The table below lists the band gap and effective electron mass of 7 crystals that contain scandium, calculated with HSE06 in VASP 6.6.1. The calculations start from structures that had been relaxed beforehand with r2SCAN. The mean atomic mass follows from the formula, so it is not a calculated result.

```
crystal	band gap (eV)	mean atomic mass (u)	electron mass (mₑ)
ScIn2N3 (Immm)	1.81	53	0.158
Sc2AlGaN4 (P3m1)	3.94	30	0.294
Sc2In2BN5 (R3m)	1.98	40	0.358
ScGa5N6 (P3m1)	3.30	40	0.224
ScIn5N6 (P3m1)	1.22	59	0.139
YSc2In2N5 (R3m)	2.26	48	0.551
ScAl5N6 (P3m1)	4.32	22	1.022
```

In general, the mean atomic mass tends to be lower where the effective electron mass is larger, though not in every case. For YSc2In2N5 (effective electron mass 0.551 mₑ, mean atomic mass 48 u) and Sc2AlGaN4 (effective electron mass 0.294 mₑ, mean atomic mass 30 u), the tendency fails: the larger effective electron mass belongs to YSc2In2N5, yet its mean atomic mass is higher. For ScAl5N6 1.022 mₑ, ScGa5N6 0.224 mₑ, ScIn5N6 0.139 mₑ, where a single element moves down its group, the effective electron mass falls from each crystal to the next. The effective electron mass ranges from 0.139 mₑ for ScIn5N6 to 1.022 mₑ for ScAl5N6. The calculations say nothing about whether all of these crystals can be made. A number of them are known only in theory.